Computed distance to the site's neighbours and change in volume per atom for a set of point defects in crystals that contain magnesium

For 8 point defects in crystals that contain magnesium, the distance to the site's neighbours and change in volume per atom were calculated with PET-OMat-S. The program used was UPET. The table below shows the results.

| crystal | crystal structure | defect | mean distance to neighbours (Å) | change in volume (%) |
|---|---|---|---|---|
| MgSiO3 | C2/m | 25% Sb | 2.411 | 13.694 |
| LaMg4Si3 | P4/mmm | Bi-doped, cell of 32 atoms | 2.943 | 3.059 |
| MgZnO2 | Pm | N-doped, cell of 24 atoms | 2.135 | 0.777 |
| MgS | P6_3mc | Ag-doped, cell of 32 atoms | 2.555 | 0.757 |
| PrMg2 | cubic Laves | 12.5% Ca | 3.674 | 0.429 |
| Mg3CdF8 | Cmcm | Li-doped, cell of 24 atoms | 2.128 | 0.429 |
| Ba2MgAs2 | Cmc2_1 | Rb-doped, cell of 30 atoms | 3.445 | 0.174 |
| MgZn4O5 | Cm | N-doped, cell of 30 atoms | 1.958 | −0.007 |

Of all crystals in the table, MgSiO3 with 25% Sb has the largest change in volume per atom and N-doped MgZn4O5 the smallest. There is no clear trend linking the distance to the site's neighbours to the change in volume per atom in this set of crystals.